**Computed density and volume per atom across elemental crystals**

So far, 8 elemental crystals have been calculated with r2SCAN in GPAW, and their density and volume per atom are listed in the table.

| crystal | density (g/cm³) | volume per atom (Å³) |
|---|---|---|
| Si (diamond) | 2.31 | 20.2 |
| Bi (Pm-3m) | 10.05 | 34.5 |
| Sn (Ia-3) | 6.17 | 32.0 |
| Bi (hcp) | 11.14 | 31.2 |
| Ni (fcc) | 9.24 | 10.5 |
| Ga (fcc) | 6.47 | 17.9 |
| Sr (bcc) | 2.61 | 55.8 |
| Al (hcp) | 2.80 | 16.0 |

No clear connection between density and volume per atom appears in these results. The relation used here is simple: mean atomic mass divided by volume per atom gives the density. In u per Å³ this must be multiplied by 1.6605 to reach g/cm³. Ranked by volume per atom, Sr stands at the top with 55.8 Å³ and Ni at the bottom with 10.5 Å³.